# Crystals of three elements and their calculated mean nearest-neighbour distance, density and maximum atomic spin moment

Calculations with PBE in the unnamed code supply the mean nearest-neighbour distance, density and maximum atomic spin moment of the 14 crystals of three elements shown below. The values of mean atomic mass are taken from the formula of each crystal and were not calculated.

```
crystal            mean nearest-neighbour distance (Å)  density (g/cm³)  max. spin moment of an atom (μB)  mean atomic mass (u)
Ir6MoSi6 (P6/mmm)                                2.474            12.27                              1.03                109.06
Ni2WSb (Heusler)                                 2.663            12.08                              0.59                105.75
Al6CoPt5 (Cmmm)                                  2.583            11.53                              0.83                 99.69
CoPtSi (P3m1)                                    2.337            11.68                              0.76                 94.03
YZr2V (P3m1)                                     2.982             5.79                              1.29                 80.57
AlCo8Mo3 (R3m)                                   2.452             9.03                              0.98                 65.52
LaMn2Si2 (I4/mmm)                                2.537             5.92                              1.85                 60.99
KCr2As2 (I4/mmm)                                 2.675             4.21                              2.41                 58.59
Cs3CoF6 (Fm-3m)                                  2.335             4.31                              3.00                 57.17
MnIn2O4 (spinel)                                 2.128             6.10                              3.99                 49.80
Co2RuO4 (Imma)                                   1.953             6.58                              2.15                 40.42
ZnCuO2 (P-6m2)                                   2.018             5.84                              0.11                 40.23
FePO4 (P3_121)                                   1.603             2.78                              3.63                 25.14
VSi3C4 (P3m1)                                    1.901             3.53                              0.39                 22.91
```

The highest density in the table belongs to Ir6MoSi6 (12.27 g/cm³). The lowest is that of FePO4 (2.78 g/cm³). A tendency is apparent: the mean atomic mass is mostly higher in those crystals where the density is higher. Compare Co2RuO4 and YZr2V: the density is higher for Co2RuO4 (6.58 g/cm³ against 5.79 g/cm³), whereas the mean atomic mass of Co2RuO4 is lower (40.42 u against 80.57 u). This does not follow the tendency. YZr2V is less dense than Co2RuO4 despite its heavier atoms. The reason is the larger space each atom occupies in YZr2V, 23.121 Å³ as opposed to 10.198 Å³. YZr2V and ZnCuO2 have nearly the same density (5.79 g/cm³ and 5.84 g/cm³) but clearly different values of mean atomic mass (80.57 u and 40.23 u).